## The band gap and ionisation energy of films that contain yttrium from calculation

Collected below are the band gap and ionisation energy of 12 films that contain yttrium, obtained from HSE06@PBE calculations carried out with GPAW. Relaxation of the crystal structures had been carried out with r2SCAN before the present calculations.

```
crystal,crystal structure,film,band gap (eV),ionisation energy (eV)
YClO(100),P4/nmm,3.9 Å,6.57,8.42
YNbO4(001),P2/c,10.5 Å,5.56,8.38
YOF(100),P4/nmm,3.8 Å,5.63,6.90
LaYO3(10-10),R32,3.5 Å,4.58,6.05
YTlS2(11-20),R-3m,4.0 Å,3.37,6.03
YAuO2(10-10),P6_3/mmc,12.2 Å,3.42,5.98
NaYS2(11-20),R-3m,7.9 Å,3.58,5.67
YTeCl(11-20),P6_3mc,6.4 Å,2.60,5.43
CsYHgSe3(110),Cmcm,4.1 Å,2.80,5.43
YGaIn2N4(010),Cm,5.4 Å,1.50,5.22
RbYS2(11-20),R-3m,8.2 Å,3.61,5.19
YAl2N3(100),P2_1/m,11.1 Å,0.73,3.57
```

At the upper end of the ionisation energy values stands YClO(100) with 8.42 eV. The lower end is held by YAl2N3(100), with 3.57 eV. Broadly speaking, band gap and ionisation energy move together: the crystals whose band gap is larger mostly show a higher ionisation energy.

The tendency is not without exceptions. Thus RbYS2(11-20) has a larger band gap than YTlS2(11-20) (3.61 eV against 3.37 eV), yet its ionisation energy is lower: 5.19 eV compared with 6.03 eV. Of the crystals listed, 5 contain oxygen. Their mean ionisation energy is 7.15 eV, against 5.22 eV for the remainder.